# Films that contain oxygen: ionisation energy and band gap

Below are 9 films that contain oxygen. For each, the table gives ionisation energy and band gap as calculated with r2SCAN in VASP 6.6.1. Relaxation of the structures was done earlier, with PBEsol.

| crystal | crystal structure | film | ionisation energy (eV) | band gap (eV) |
|---|---|---|---|---|
| Li2O(311) | – | 14 Å, Li at the surface | 4.364 | 3.15 |
| Y2Si3N4O3(100) | P-42_1m | 3.8 Å | 5.192 | 3.12 |
| MgGeO3(0001) | R-3 | 4.6 Å | 5.295 | 3.98 |
| NaLiAl2O4(010) | C2/m | 7.1 Å | 5.524 | 3.79 |
| Zn5Cd3Hg2O10(11-20) | – | 8 Å, Hg at the surface | 6.304 | 1.39 |
| Al2O3(0001) | R-3c | 13.0 Å | 6.969 | 5.72 |
| ZrO2(001) | P2_1/c | 10.4 Å | 7.333 | 4.01 |
| TiO2(100) | P4_2/mnm | 11.5 Å | 8.026 | 2.44 |
| WO3(100) | P4/ncc | 13.2 Å | 8.992 | 1.36 |

Ionisation energy says little about band gap in this set. No clear pattern shows.